# Results for crystals that contain germanium: net spin moments per atom

We calculated the net spin moments per atom of 6 crystals that contain germanium with PBE+U, using VASP 6.6.1, and collect the values below. No calculation was needed for the mean atomic mass, which follows from the formula.

| crystal | structure | mean atomic mass (u) | net moment per atom (μB) |
|---|---|---|---|
| EuIr6Ge4 | P-6m2 | 145.1 | 0.6 |
| GdPt2SiGe | P4/nmm | 129.6 | 1.5 |
| NaGd3GeS7 | P6_3 | 66.0 | 1.8 |
| Y2CoGe2O8 | P1 | 39.2 | 0.0 |
| Fe4GeO8 | P-1 | 32.6 | 0.0 |
| MgNiGeO4 | Imma | 31.4 | 0.0 |

Crystals with a larger net spin moment per atom mostly have a higher mean atomic mass as well. NaGd3GeS7 and EuIr6Ge4 go against this tendency. NaGd3GeS7 has the larger net spin moment per atom (1.8 μB against 0.6 μB), yet its mean atomic mass, 66.0 u, is lower than that of EuIr6Ge4, 145.1 u. Crystals that contain oxygen (3 in the table) reach a mean net spin moment per atom of 0.0 μB, compared with 1.3 μB for the rest.